### Computed values of distance to the site's neighbours and maximum gap near the Fermi level for phosphorus-doped crystals

For each of 12 phosphorus-doped crystals, we calculated the distance to the site's neighbours and maximum gap near the Fermi level with PBE, using the unnamed plane-wave code, and the results are collected in the table below.

| crystal | crystal structure | defect | mean distance to neighbours (Å) | max. gap near the Fermi level (eV) |
|---|---|---|---|---|
| Al2SbAs | P3m1 | P-doped, cell of 36 atoms | 2.4592 | 0.26 |
| YInO3 | R32 | P-doped, cell of 30 atoms | 2.7917 | 0.34 |
| HfSn3S8 | R-3m | P-doped, cell of 48 atoms | 2.6099 | 0.34 |
| Cd8TeSe3S4 | Pm | P-doped, cell of 32 atoms | 2.5202 | 0.37 |
| PbTiO3 | Cmm2 | P-doped, −2.4% biaxial strain in the (110) plane, cell of 40 atoms | 2.3738 | 0.41 |
| NbWTe4 | – | P-doped, sheet, cell of 36 atoms | 2.4840 | 0.48 |
| Na2LiRh3O6 | C2/m | P-doped, cell of 36 atoms | 2.3967 | 0.76 |
| Mg2ZnO3 | P-3m1 | P-doped, cell of 54 atoms | 2.3550 | 1.13 |
| WSeS | – | P-doped, sheet, cell of 36 atoms | 2.4108 | 1.35 |
| RbNaH2O2 | Pm | P-doped, +1% biaxial strain in the (001) plane, cell of 36 atoms | 1.4317 | 1.58 |
| ScAlN2 | P3m1 | P-doped, cell of 36 atoms | 2.3825 | 2.58 |
| MgO | I4/mmm | P-doped, +0.8% biaxial strain in the (001) plane, cell of 54 atoms | 2.3353 | 2.59 |

The maximum gap near the Fermi level ranges from 0.26 eV for P-doped Al2SbAs up to 2.59 eV for P-doped MgO. Crystals with a larger maximum gap near the Fermi level tend to have a smaller distance to the site's neighbours, although the trend is not strict. Look at P-doped WSeS and P-doped PbTiO3 to see that the rule is not strict: P-doped WSeS has a larger maximum gap near the Fermi level (1.35 eV against 0.41 eV), but a larger distance to the site's neighbours (2.4108 Å against 2.3738 Å). Another exception is found with P-doped Cd8TeSe3S4 and P-doped Al2SbAs. P-doped Cd8TeSe3S4 has the larger maximum gap near the Fermi level of the two (0.37 eV against 0.26 eV), yet its distance to the site's neighbours is larger than that of P-doped Al2SbAs (2.5202 Å against 2.4592 Å).